### Calculated density, mean nearest-neighbour distance and minimum optical phonon frequency of crystals of space group Imm2 that contain selenium

For 13 crystals of space group Imm2 that contain selenium, the density, mean nearest-neighbour distance and minimum optical phonon frequency given below were calculated at the PET-MAD-S 1.6 level using UPET 0.3.1.

```
crystal	density (g/cm³)	mean nearest-neighbour distance (Å)	min. optical phonon at Γ (cm⁻¹)
Zn2HgSeS2	5.8	2.4049	25.67
SrCaSn2Se6	5.0	2.7579	-65.46
Cu2GeSe2S	5.3	2.3075	59.90
In2Sb2Te3Se3	6.4	2.8991	-69.82
V2SeS	6.1	2.4246	83.30
Cd2SnTeSe2	6.7	2.9045	-49.10
Zr2SeS	6.3	2.6909	144.36
SrSn2PbSe6	5.9	2.7744	-60.08
Zn3CdHgSe5	6.0	2.5038	26.06
Zn3Pb2Te4Se	5.9	2.7519	-31.93
GaSbTe2Se	6.4	2.9221	-31.44
Mg2Zn3Te4Se	4.8	2.6427	41.17
CdHg4Se4S	7.3	2.6310	18.70
```

Mean nearest-neighbour distance and minimum optical phonon frequency broadly run against each other in this set, with a larger mean nearest-neighbour distance usually matched by a lower minimum optical phonon frequency. The tendency does not hold for Zr2SeS compared with Zn2HgSeS2. Although the mean nearest-neighbour distance of Zr2SeS is larger, 2.6909 Å as opposed to 2.4049 Å, its minimum optical phonon frequency of 144.36 cm⁻¹ is higher than the 25.67 cm⁻¹ of Zn2HgSeS2. In terms of mean nearest-neighbour distance, GaSbTe2Se (2.9221 Å) and Cu2GeSe2S (2.3075 Å) mark the two ends of the range. Imaginary phonon frequencies appear in the table as negative values. When one occurs, the structure cannot be regarded as stable in this form.